The mean nearest-neighbour distance, shear modulus, bulk modulus and formation energy reported here for 11 crystals that contain aluminium are calculated values. I obtained them with PET-OMAD-S, as implemented in UPET 0.3.1, and list them in the table.

```
crystal      structure  mean nearest-neighbour distance (Å)  shear modulus (GPa)  bulk modulus (GPa)  formation energy (eV/atom)
Y3AlN4            P3m1                                2.121                 25.1                 107                      −1.465
AlGaHgS4           I-4                                2.307                 23.3                  40                      −0.715
Nb4AlRuC2        P-3m1                                2.324                 93.9                 197                      −0.480
Al5InAsP5           R3                                2.386                 37.8                  77                      −0.478
AlGaAsP             Pm                                2.382                 39.8                  73                      −0.421
TiAl4Mo           C2/m                                2.628                 79.2                 123                      −0.322
AlGaInAs3         Fdd2                                2.481                 31.2                  60                      −0.301
Al3SbAs2            Cm                                2.492                 33.0                  60                      −0.299
AlIn6As7         I-4m2                                2.602                 26.2                  55                      −0.224
Al3InSb2As2         Pm                                2.534                 27.1                  55                      −0.219
AlIn2Sb2P         P3m1                                2.613                 24.1                  50                      −0.099
```

The mean nearest-neighbour distance and the formation energy broadly go together in this table. A larger mean nearest-neighbour distance usually comes with a higher formation energy. I find a departure from this tendency in TiAl4Mo and Al3InSb2As2. The mean nearest-neighbour distance is 2.628 Å for TiAl4Mo and 2.534 Å for Al3InSb2As2, so it is larger for TiAl4Mo, yet the formation energy of TiAl4Mo, −0.322 eV/atom, is lower than the −0.219 eV/atom of Al3InSb2As2. Of the crystals in the table, TiAl4Mo has the largest mean nearest-neighbour distance, 2.628 Å, and Y3AlN4 has the smallest, 2.121 Å.